### Calculated mean nearest-neighbour distance and density of crystals that contain carbon

The table lists the mean nearest-neighbour distance and density of 16 crystals that contain carbon, calculated with PBE in the unnamed plane-wave code. The column of mean atomic mass is derived from the formula alone and involves no calculation.

```
crystal       structure  mean atomic mass (u)  mean nearest-neighbour distance (Å)  density (g/cm³)
ScC           rock salt                    28                               2.3411            3.686
NbSi4C5            P3m1                    27                               1.9202            3.902
Si4Ge5Sn2C         P3m1                    60                               2.3473            4.482
Ge7C              P-43m                    65                               2.2561            5.250
ZrAlCN           P4/mmm                    36                               2.2239            5.295
ScGa3C3        P6_3/mmc                    41                               2.1014            5.584
GeC            wurtzite                    42                               1.9912            5.755
Ge3SnC4            C2/m                    48                               1.8103            5.824
Ti6TaVC4             Cm                    47                               2.0787            5.985
SnC         zinc blende                    65                               2.2029            6.594
HfSiC2             P3m1                    58                               1.9925            7.221
Ni8CN             Fm-3m                    50                               2.0192            7.906
HfNbAlC           P-6m2                    78                               2.3944            8.276
TiWSiC              R3m                    68                               2.2517            8.580
Hf5NbCN5           P3m1                    89                               2.2624           12.576
HfTaCN             Pmm2                    96                               2.2687           13.429
```

Crystals with a higher density mostly have a higher mean atomic mass as well. Compare Ti6TaVC4 and Ge7C: the density is 5.985 g/cm³ for Ti6TaVC4 and 5.250 g/cm³ for Ge7C, while the mean atomic mass is 47 u and 65 u. So the crystal with the higher density here has the lower mean atomic mass. Ge7C has the heavier atoms yet is the less dense of the two. Its atoms take up more room, with a volume per atom of 20.6 Å³ against 13.1 Å³ for Ti6TaVC4. Since density is mean atomic mass divided by volume per atom, this larger volume accounts for the lower density. The mean density is 10.376 g/cm³ for the 4 crystals that contain hafnium and 5.737 g/cm³ for the others. Ge7C and ZrAlCN show that a similar density need not mean a similar mean atomic mass. The densities are 5.250 g/cm³ and 5.295 g/cm³, the mean atomic masses 65 u and 36 u.